Crystals with the Heusler structure: computed lattice parameter a, minimum optical phonon frequency and elastic constant C12

This table lists the lattice parameter a, minimum optical phonon frequency and elastic constant C12 of 10 crystals with the Heusler structure. All values were calculated with PET-MAD-S 1.6 in UPET 0.3.1.

| crystal | a (Å) | min. optical phonon at Γ (cm⁻¹) | C12 (GPa) |
|---|---|---|---|
| Mg2AgSb | 6.9518 | 51 | 58 |
| CuAg2Sn | 6.5421 | 76 | 90 |
| ScAuHg2 | 6.8302 | 80 | 82 |
| LiCdAg2 | 6.5386 | 90 | 62 |
| AgRu2W | 6.1712 | 90 | 265 |
| Cu2AgSn | 6.3047 | 101 | 100 |
| PaInRu2 | 6.6106 | 109 | 134 |
| LiIn2Rh | 6.4581 | 138 | 85 |
| TaWMo2 | 6.3874 | 144 | 133 |
| TiAlRu2 | 6.0539 | 206 | 122 |

In most cases a higher minimum optical phonon frequency goes with a smaller lattice parameter a. Take LiIn2Rh and AgRu2W. The minimum optical phonon frequency of LiIn2Rh is higher, 138 cm⁻¹ against 90 cm⁻¹. But its lattice parameter a is larger, 6.4581 Å against 6.1712 Å. TiAlRu2 has the highest minimum optical phonon frequency in the table, at 206 cm⁻¹. Mg2AgSb has the lowest minimum optical phonon frequency, at 51 cm⁻¹.